Crystals that contain tellurium: calculated density and formation energy

The table that follows reports the density and formation energy of 15 crystals that contain tellurium, each calculated with PBEsol in GPAW 26.7.0.

```
crystal	density (g/cm³)	formation energy (eV/atom)
RbYTeO (Pmm2)	4.1	-1.78
LaInTeSe (R3m)	5.9	-1.14
Mg3Te2S (I-4m2)	3.4	-0.98
Zn4TeS3 (Amm2)	4.7	-0.66
MgCdTe2 (R3m)	4.8	-0.60
Pb6Te2Se3S (Pm)	8.3	-0.47
MgInTe2I (P2/m)	5.4	-0.44
In3SbTe3Se3 (Cm)	6.4	-0.31
Cd2PbTe3 (Imm2)	6.0	-0.26
Ge2TeS (R3m)	5.6	-0.17
Ge4TeS3 (Pm-3m)	5.1	-0.16
InCuTe2 (R-3m)	7.6	-0.13
BiSbTe3 (Cc)	7.4	-0.05
Au4TeSe5 (I4/m)	10.5	0.02
NaAgB2Te4 (I422)	6.2	0.10
```

As a rule, though not without exceptions, a higher formation energy goes along with a higher density in this set. Compare Ge4TeS3 with Pb6Te2Se3S. The formation energy is higher for Ge4TeS3 (-0.16 eV/atom against -0.47 eV/atom), but the density of Ge4TeS3 is lower (5.1 g/cm³ against 8.3 g/cm³). The values of the formation energy span from -1.78 eV/atom, found for RbYTeO, to 0.10 eV/atom, found for NaAgB2Te4.